Calculations with PET-OMat-S+D3(BJ) in UPET give the estimated Vickers hardness and elastic constant C44 of the 12 crystals of two elements shown in the table. The mean atomic mass is not a result of the calculations. It follows directly from the chemical formula.

```
crystal    structure  estimated Vickers hardness (GPa)  mean atomic mass (u)  C44 (GPa)
BN       zinc blende                                55                  12.4      428.3
BP       zinc blende                                23                  20.9      177.7
InN      zinc blende                                 8                  64.4       79.9
AlP      zinc blende                                 7                  29.0       62.4
InP      zinc blende                                 5                  72.9       41.1
GaSb     zinc blende                                 5                  95.7       39.5
GaAs            Pa-3                                 6                  72.3       38.9
InAs     zinc blende                                 4                  94.9       34.7
InP             R-3m                                 4                  72.9       26.7
InAs            Pa-3                                 4                  94.9       24.6
InSb     zinc blende                                 2                 118.3       18.6
InSb        wurtzite                                 3                 118.3       13.7
```

In general, the higher the elastic constant C44, the higher the estimated Vickers hardness, although the trend is not strict. The trend does not hold for every pair. InP (zinc blende) has the higher elastic constant C44 (41.1 GPa against 38.9 GPa), yet its estimated Vickers hardness is lower than that of GaAs (5 GPa against 6 GPa). For the 7 entries that contain indium, the estimated Vickers hardness averages 4 GPa. For all other entries it averages 19 GPa.